# Calculated electron affinity and band gap of films that contain aluminium

We consider 12 films that contain aluminium. Their electron affinity and band gap were calculated at the HSE06@PBE level with GPAW and are listed in the table. The crystal structures had been relaxed with r2SCAN before these calculations.

```
crystal,crystal structure,film,electron affinity (eV),band gap (eV)
AlN(001),rock salt,6.1 Å,1.3,4.350
AlBPN(11-20),P3m1,6.3 Å,3.0,2.772
AlBN2(010),Cm,4.0 Å,3.2,2.532
GaAlN2(100),Pca2_1,8.2 Å,3.2,3.345
AlGa2AsP2(11-20),P3m1,3.9 Å,3.4,2.679
AlP(11-20),wurtzite,9.7 Å,3.6,2.683
AlInAs2(11-20),R3m,8.4 Å,3.7,1.860
GaAlP2(11-20),P3m1,9.6 Å,3.7,2.410
Al4GaP5(100),Imm2,7.8 Å,4.0,2.175
InAlN2(11-20),P3m1,8.3 Å,4.2,1.803
Al2GaSb2As(100),Imm2,6.4 Å,4.6,0.770
AlGa2As3(100),Imm2,6.0 Å,4.6,0.937
```

The band gap and the electron affinity broadly move in opposite directions: a larger band gap usually goes with a smaller electron affinity. AlP(11-20) runs against this trend. Its band gap is larger than that of AlBN2(010) (2.683 eV against 2.532 eV), yet its electron affinity is larger (3.6 eV against 3.2 eV). The 5 crystals that contain nitrogen have a mean electron affinity of 3.0 eV, the others one of 3.9 eV.